The band gap and effective hole mass shown here for 10 single layers are calculated values. VASP 6.6.1 was used, with r2SCAN as the method. The crystal structures had been relaxed with r2SCAN+D3(BJ) before these calculations.

```
crystal,band gap (eV),hole mass (mₑ)
GaInTeSe,2.10,2.999
ZnSn5O6,2.97,2.440
ZrNCl,2.21,2.212
BiSbS3,1.51,1.413
Mo2TeSe2S,1.45,0.631
MoSe2,1.57,0.600
WMoTeSe3,1.43,0.547
Sn2SeS3,1.45,0.472
Sn3Se4S2,1.24,0.405
ZrHfSe2S2,1.07,0.226
```

Among the listed crystals, the band gap is largest for ZnSn5O6, at 2.97 eV, and smallest for ZrHfSe2S2, at 1.07 eV. When the crystals are compared by band gap, those with the larger values are mostly found to have a larger effective hole mass too. This does not hold for every pair. ZnSn5O6 has a larger band gap than GaInTeSe (2.97 eV against 2.10 eV), but a smaller effective hole mass (2.440 mₑ against 2.999 mₑ). Among the listed crystals, 7 contain selenium. Their mean band gap is 1.47 eV, against 2.23 eV for the others.